# Films with (10-11) faces that contain germanium: calculated minimum direct gap and electron affinity

The minimum direct gap and electron affinity given here for 6 films with (10-11) faces that contain germanium are results of PBEsol calculations run in VASP.

```
crystal             crystal structure              film  minimum direct gap (eV)  electron affinity (eV)
ZrGe2O6(10-11)                  P-31m            12.4 Å                    3.247                    3.95
Ge(10-11)                    P6_3/mmc   7.7 Å, H-capped                    0.909                    3.56
SiGe3(10-11)                     R-3m  10.3 Å, H-capped                    0.838                    3.69
GeS2(10-11)                    P3_221             8.0 Å                    0.689                    5.60
GeBi2Te2Se2(10-11)               R-3m             3.6 Å                    0.322                    4.19
Ge2Sn(10-11)                    P-3m1   6.9 Å, H-capped                    0.313                    4.23
```

The electron affinity tends to fall as the minimum direct gap rises across the table. An exception appears when ZrGe2O6(10-11) is compared with Ge(10-11). With a minimum direct gap of 3.247 eV against 0.909 eV, ZrGe2O6(10-11) has the larger minimum direct gap, while its electron affinity (3.95 eV) is larger than that of Ge(10-11) (3.56 eV). Of all entries, GeS2(10-11) has the largest electron affinity (5.60 eV) and Ge(10-11) the smallest electron affinity (3.56 eV).